# Calculated estimated Vickers hardness, longitudinal speed of sound and minimum direct gap of crystals of space group Imm2 that contain nitrogen

The table lists the estimated Vickers hardness, longitudinal speed of sound and minimum direct gap of 11 crystals of space group Imm2 that contain nitrogen, calculated with PBEsol in VASP 6.6.1.

| crystal | estimated Vickers hardness (GPa) | longitudinal speed of sound (km/s) | minimum direct gap (eV) |
|---|---|---|---|
| GaInBN3 | 15.3 | 7.355 | 1.05 |
| GaB2N3 | 34.5 | 11.015 | 3.07 |
| B3P2N | 28.7 | 12.092 | 0.89 |
| B3PN2 | 38.0 | 13.547 | 0.46 |
| Al3P2N | 8.6 | 8.390 | 0.22 |
| AlGa2P2N | 9.1 | 6.805 | 0.35 |
| Ga2InN3 | 12.7 | 6.553 | 0.69 |
| Al2GaP2N | 8.4 | 7.406 | 0.77 |
| Al3AsPN | 7.5 | 7.186 | 0.42 |
| AlB2N3 | 32.7 | 13.066 | 3.12 |
| Al2InP2N | 7.4 | 6.659 | 0.84 |

The longitudinal speed of sound and the estimated Vickers hardness tend to go up and down together across the table. Ga2InN3 does not follow this pattern: its estimated Vickers hardness is higher than that of Al2GaP2N (12.7 GPa against 8.4 GPa), yet its longitudinal speed of sound is lower (6.553 km/s against 7.406 km/s). In terms of longitudinal speed of sound, B3PN2 comes top with 13.547 km/s and Ga2InN3 bottom with 6.553 km/s. Averaged over the 5 crystals that contain boron, the longitudinal speed of sound is 11.415 km/s, compared with 7.167 km/s for the others.